**Calculated elastic constant C13 and minimum optical phonon frequency of crystals of four elements**

Listed are 16 crystals of four elements and their elastic constant C13 and minimum optical phonon frequency. The calculations used PET-MAD-S 1.6 and were carried out in UPET. The mean atomic mass is not a calculated result. It follows from the chemical formula.

```
crystal     structure  C13 (GPa)  mean atomic mass (u)  min. optical phonon at Γ (cm⁻¹)
CdPbTeSe         P3m1         33                   132                               20
AlGa3SbP5         R3m         31                    51                               23
MgZnHgTe3        P3m1         26                   112                               24
MgZn5Te5S        P3m1         27                    85                               25
Li6WGeS8        P-42m          3                    35                               25
MgCdHgS3         P3m1         41                    72                               28
GaIn2SbN2        P3m1         13                    75                               31
HfHgSbN          P3m1         47                   129                               33
KPb2PCl2        P-6m2         22                    93                               36
Zn4GaInOs2       R-3m        113                   103                               42
Hf6AlSiC4       P-6m2         94                    98                               45
Al3SbPN          P3m1         55                    41                               68
Sr2WMoO8          I-4         49                    49                               85
Cd2WGeO6           R3         81                    58                               91
Al2GaAsN4       I-42m        117                    32                               92
HfTaNbN3         I4mm        115                    82                              102
```

Among these crystals, Al2GaAsN4 has the highest elastic constant C13 (117 GPa) and Li6WGeS8 the lowest elastic constant C13 (3 GPa). The elastic constant C13 mostly follows the minimum optical phonon frequency. A higher minimum optical phonon frequency usually comes with a higher elastic constant C13. Compare GaIn2SbN2 with CdPbTeSe. With 31 cm⁻¹ against 20 cm⁻¹, GaIn2SbN2 has the higher minimum optical phonon frequency. Its elastic constant C13, however, is lower, at 13 GPa against 33 GPa. Taken as a group, the 3 crystals that contain hafnium have a mean elastic constant C13 of 85 GPa. The remaining crystals have a mean of 47 GPa.